**Calculated change in volume per atom, maximum gap near the Fermi level and distance to the site's neighbours for point defects in crystals that contain oxygen**

The values of change in volume per atom, maximum gap near the Fermi level and distance to the site's neighbours shown here for 10 point defects in crystals that contain oxygen come from PW91 calculations carried out in SIESTA.

```
crystal    crystal structure                                            defect  change in volume (%)  max. gap near the Fermi level (eV)  mean distance to neighbours (Å)
HfSiO4                  Cmmm                                          12.5% Cl                 12.57                               2.407                            2.416
WMoO6                   P4mm                        Nb-doped, cell of 32 atoms                  0.90                               0.418                            1.942
NaRhO2                  R-3m  14.3% Mg, −3% biaxial strain in the (0001) plane                 -1.51                               1.011                            2.195
CaH2CClO3               C2/m                        Br-doped, cell of 32 atoms                  1.32                               3.321                            2.166
ZrTiPb2O6               Amm2                                           16.7% N                  2.31                               1.662                            2.162
PdSeO4                  C2/c                                          16.7% Ag                 -0.22                               0.819                            2.199
BaZr2PbO6               Pmm2                                           16.7% F                  1.58                               2.171                            2.185
AlGaO3                   R3c                                          12.5% Si                  0.83                               3.158                            1.850
Ba2ZrTiO6              Fm-3m                        Pb-doped, cell of 40 atoms                 -0.41                               2.288                            2.908
Na2CaOF2              P4/mmm                        Cd-doped, cell of 24 atoms                  1.25                               1.755                            2.391
```

We see no consistent pattern between the distance to the site's neighbours and the change in volume per atom among these entries. HfSiO4 with 12.5% Cl and Cd-doped Na2CaOF2 have almost the same distance to the site's neighbours (2.416 Å and 2.391 Å), but their change in volume per atom differs clearly: 12.57 % against 1.25 %. Of the crystals in the table, 3 contain zirconium. Their mean distance to the site's neighbours is 2.418 Å, while that of the others is 2.166 Å.